Longitudinal speed of sound and shear modulus of crystals of the Cu3Au type

For 7 crystals of the Cu3Au type I calculated the longitudinal speed of sound and shear modulus with LDA, running the calculations in GPAW. The table lists the results. Unlike the other columns, the mean atomic mass needs no calculation beyond the formula.

\begin{tabular}{lrrr}
\hline
crystal & mean atomic mass (u) & longitudinal speed of sound (km/s) & shear modulus (GPa) \\
\hline
AlCo3 & 50.95 & 6.73 & 96.32 \\
ScPd3 & 91.05 & 5.33 & 76.98 \\
Pd3Sn & 109.49 & 4.93 & 70.48 \\
YPd3 & 102.04 & 4.89 & 66.02 \\
LaPd3 & 114.54 & 4.47 & 55.23 \\
Au3Rh & 173.45 & 3.78 & 33.10 \\
SnPb3 & 185.08 & 2.56 & 12.91 \\
\hline
\end{tabular}

The order by longitudinal speed of sound and the order by shear modulus are identical for every crystal in this table. Along ScPd3 5.33 km/s, YPd3 4.89 km/s, LaPd3 4.47 km/s, only one element changes, down a group, and each step lowers the longitudinal speed of sound. I find the highest longitudinal speed of sound for AlCo3 (6.73 km/s) and the lowest longitudinal speed of sound for SnPb3 (2.56 km/s).